For 13 point defects in crystals that contain tin, the density of states near the Fermi level, change in volume per atom and distance to the site's neighbours were calculated with LDA, using SIESTA 5.4.2. The results are given in the following table.

| crystal | crystal structure | defect | DOS within 0.4 eV of the Fermi level (states/eV per atom) | change in volume (%) | mean distance to neighbours (Å) |
|---|---|---|---|---|---|
| Ge7Sn3 | Cm | 16.7% Sb | 0.2 | 1.35 | 2.74 |
| CuPd2Sn | Pmmm | 12.5% Au | 0.4 | 1.61 | 2.82 |
| Si3Sn | C2/m | 25% Ga | 0.1 | -3.27 | 2.47 |
| Mg6SnAs | Amm2 | 8.33% Ag | 0.3 | -2.94 | 3.04 |
| SnO | P4/nmm | 6.25% In | 0.1 | -0.96 | 2.29 |
| SnC | P3m1 | 8.33% N | 0.1 | 0.22 | 1.53 |
| SiSn | R-3m | 25% Al | 0.2 | -5.44 | 2.59 |
| YSn3 | Cu3Au type | 12.5% Hf | 0.5 | -0.94 | 3.20 |
| Ge3Sn | R3m | 16.7% P | 0.2 | -1.39 | 2.44 |
| Au5Sn | R32 | 20% Ga | 0.3 | 2.05 | 3.01 |
| Sn4Te3S5 | Cm | 12.5% Al | 0.3 | -2.05 | 2.54 |
| GeSn | zinc blende | 12.5% In | 0.2 | -0.22 | 2.60 |
| CdSn5O6 | Pmm2 | S-doped, cell of 24 atoms | 0.1 | 2.93 | 2.81 |

As a tendency, the crystals whose distance to the site's neighbours is larger also show a higher density of states near the Fermi level. S-doped CdSn5O6 and Ge3Sn with 16.7% P do not follow the tendency. The distance to the site's neighbours is 2.81 Å for S-doped CdSn5O6 and 2.44 Å for Ge3Sn with 16.7% P, so larger for S-doped CdSn5O6, while the density of states near the Fermi level of S-doped CdSn5O6 (0.1 states/eV per atom) is lower than that of Ge3Sn with 16.7% P (0.2 states/eV per atom). Ge7Sn3 with 16.7% Sb and Sn4Te3S5 with 12.5% Al form a further pair that does not follow the tendency. For Ge7Sn3 with 16.7% Sb the distance to the site's neighbours is 2.74 Å and for Sn4Te3S5 with 12.5% Al it is 2.54 Å, so the distance to the site's neighbours of Ge7Sn3 with 16.7% Sb is larger. The density of states near the Fermi level of Ge7Sn3 with 16.7% Sb, 0.2 states/eV per atom, is still lower than that of Sn4Te3S5 with 12.5% Al, 0.3 states/eV per atom.